Calculations with r2SCAN in the unnamed code supplied the density of states near the Fermi level, net spin moment per atom and degree of spin polarisation near the Fermi level of the 14 crystals of three elements shown in the table. The calculations start from structures that had already been relaxed with PBEsol.

| crystal | structure | DOS within 0.2 eV of the Fermi level (states/eV per atom) | net moment per atom (μB) | degree of spin polarisation (%) |
|---|---|---|---|---|
| Co3Ni3Pd4 | Cm | 1.012 | 0.955 | 73.00 |
| CoPt2Rh | C2/m | 0.923 | 0.947 | 33.17 |
| Fe2Ni2Pt | R-3m | 0.811 | 1.500 | 64.85 |
| FeCo2Ni | P4/mmm | 0.703 | 1.738 | 60.41 |
| Fe3Co2Pt3 | P-4m2 | 0.652 | 1.750 | 56.13 |
| Co2Cu4Pt | R3m | 0.622 | 0.567 | 51.97 |
| FeMoSi2 | P2_1 | 0.550 | 0.450 | 35.14 |
| YMnSi | P4/nmm | 0.484 | 0.647 | 59.97 |
| TiTaO4 | Cmmm | 0.446 | 0.132 | 72.88 |
| TiCr2S4 | C2/m | 0.408 | 0.908 | 41.51 |
| Co2Pd4Si3 | Amm2 | 0.405 | 0.216 | 41.49 |
| Fe2MoB4 | Immm | 0.396 | 0.287 | 44.86 |
| VCrO3 | R3c | 0.354 | 0.200 | 100.00 |
| Al5Co2Pt3 | Cmmm | 0.310 | 0.218 | 0.53 |

The net spin moment per atom ranges from 0.132 μB for TiTaO4 to 1.750 μB for Fe3Co2Pt3. In most pairs of crystals, the one whose net spin moment per atom is larger also has the higher density of states near the Fermi level. Fe3Co2Pt3 has a larger net spin moment per atom than Co3Ni3Pd4 (1.750 μB against 0.955 μB), yet its density of states near the Fermi level is lower, at 0.652 states/eV per atom against 1.012 states/eV per atom. The mean net spin moment per atom is 1.398 μB for the 3 crystals that contain nickel and 0.575 μB for all other crystals in the table.